## Results for crystals that contain lanthanum: elastic constant C12, volume per atom and elastic constant C11

Below are the elastic constant C12, volume per atom and elastic constant C11 of 17 crystals that contain lanthanum, all calculated with PBEsol using VASP 6.6.1.

| crystal | structure | C12 (GPa) | volume per atom (Å³) | C11 (GPa) |
|---|---|---|---|---|
| LaI3 | P6_3/m | 12.6 | 37.982 | 35.1 |
| LaCuSe2 | R-3m | 28.9 | 32.570 | 53.1 |
| LaAg3 | Fm-3m | 74.0 | 21.764 | 78.7 |
| LaYSi | I4/mmm | 39.0 | 26.770 | 92.5 |
| La3InC | Pm-3m | 34.7 | 27.573 | 111.4 |
| LaTeF | P4/nmm | 56.8 | 22.669 | 118.5 |
| LaSi2 | I4_1/amd | 50.5 | 21.027 | 121.5 |
| LiLaSi | P6_3/mmc | 28.0 | 22.387 | 122.9 |
| LaNi2 | cubic Laves | 97.8 | 15.775 | 155.2 |
| La3GaN4 | Pm-3m | 111.5 | 16.647 | 168.1 |
| LaAsO4 | I4_1/a | 118.9 | 13.171 | 212.1 |
| LaAlInN3 | P3m1 | 147.9 | 12.786 | 220.1 |
| LaCo2Si2 | I4/mmm | 84.3 | 15.566 | 239.8 |
| La2ZnO4 | I4/mmm | 85.3 | 13.574 | 250.2 |
| LaMg2TaO6 | R-3 | 113.9 | 12.771 | 275.1 |
| LaScInN3 | I4mm | 54.8 | 14.180 | 280.1 |
| LaYAl2O6 | Fm-3m | 127.5 | 10.349 | 381.9 |

At the top of the elastic constant C12 range is LaAlInN3 with 147.9 GPa, and at the bottom is LaI3 with 12.6 GPa. Where the elastic constant C12 is higher, the volume per atom is mostly smaller. The tendency does not hold for La3GaN4 and LaScInN3. With 111.5 GPa against 54.8 GPa, La3GaN4 has the higher elastic constant C12, but its volume per atom, 16.647 Å³, is larger than that of LaScInN3, 14.180 Å³. Averaged over the 4 crystals that contain oxygen, the elastic constant C12 is 111.4 GPa. For the rest it is 63.1 GPa.